**Crystals that contain aluminium: calculated minimum direct gaps**

Using mBJ as implemented in VASP, we computed the minimum direct gaps of 12 crystals that contain aluminium. The table below summarizes these values. The crystal structures used here had been relaxed beforehand with a different method, PBEsol. The column for mean atomic mass is derived from each formula and does not depend on the calculations.

| crystal | structure | minimum direct gap (eV) | mean atomic mass (u) |
|---|---|---|---|
| Al2SiO5 | Cmcm | 7.627 | 20.26 |
| Al2O3 | Pbcn | 7.277 | 20.39 |
| Al2GaInO6 | Cm | 4.782 | 33.45 |
| AlH3 | R-3c | 4.260 | 7.50 |
| NbAlO4 | P-4m2 | 3.006 | 30.65 |
| Al2GeSnO6 | R3 | 2.745 | 34.13 |
| AlGa2P3 | Imm2 | 2.744 | 43.23 |
| YAl2InN4 | P2/m | 2.533 | 39.21 |
| AlInP2 | Cm | 2.384 | 50.94 |
| AlGa2In3N6 | P31m | 1.619 | 49.58 |
| AlIn3N4 | P-43m | 1.478 | 53.43 |
| AlGa2Sb3 | Imm2 | 1.242 | 88.62 |

Crystals with a larger minimum direct gap tend to have a lower mean atomic mass. Compare Al2O3 with AlH3. The minimum direct gap is larger for Al2O3 (7.277 eV against 4.260 eV), but the mean atomic mass of Al2O3 is higher (20.39 u against 7.50 u). The minimum direct gap ranges from 1.242 eV for AlGa2Sb3 up to 7.627 eV for Al2SiO5.